## Sheets that contain selenium compared by layer spacing, mean nearest-neighbour distance and energy above the bulk

For each of 11 sheets that contain selenium the table gives layer spacing, mean nearest-neighbour distance and energy above the bulk from SevenNet-0+D3(BJ) calculations run in SevenNet.

\begin{tabular}{lrrrr}
\hline
crystal & form & layer spacing (Å) & mean nearest-neighbour distance (Å) & energy above the bulk (J/m²) \\
\hline
Hf3SeS5 & 2 layers & 5.79 & 2.541 & 0.4 \\
HfSeS & 5 layers & 5.84 & 2.581 & 0.5 \\
Sn3Se2S4 & 2 layers & 5.86 & 2.605 & 0.3 \\
Ga2SeS & 3 layers & 7.84 & 2.406 & 0.3 \\
HgSnSe2 & 2 layers & 7.95 & 2.699 & 0.4 \\
Al2SeS & 3 layers & 8.10 & 2.373 & 0.3 \\
GaInTeSe & 2 layers & 8.10 & 2.631 & 0.4 \\
In2SeS & 3 layers & 8.20 & 2.598 & 0.3 \\
Sb2Se3 & 3 layers & 9.39 & 2.833 & 0.4 \\
Bi2Te2Se & 2 layers & 10.00 & 3.051 & 0.4 \\
Bi2Sb2Te5Se & 2 layers & 10.08 & 3.023 & 0.4 \\
\hline
\end{tabular}

The layer spacing is largest for Bi2Sb2Te5Se (10.08 Å) and smallest for Hf3SeS5 (5.79 Å). On the whole, the layer spacing is larger for crystals whose mean nearest-neighbour distance is larger. An exception: Sn3Se2S4 has a larger mean nearest-neighbour distance than Al2SeS (2.605 Å against 2.373 Å), yet its layer spacing is smaller (5.86 Å against 8.10 Å). Crystals that contain sulfur (6 in the table) average 6.94 Å in layer spacing, while the others average 9.10 Å. Sn3Se2S4 and In2SeS have nearly the same mean nearest-neighbour distance (2.605 Å and 2.598 Å) but clearly different layer spacings (5.86 Å and 8.20 Å).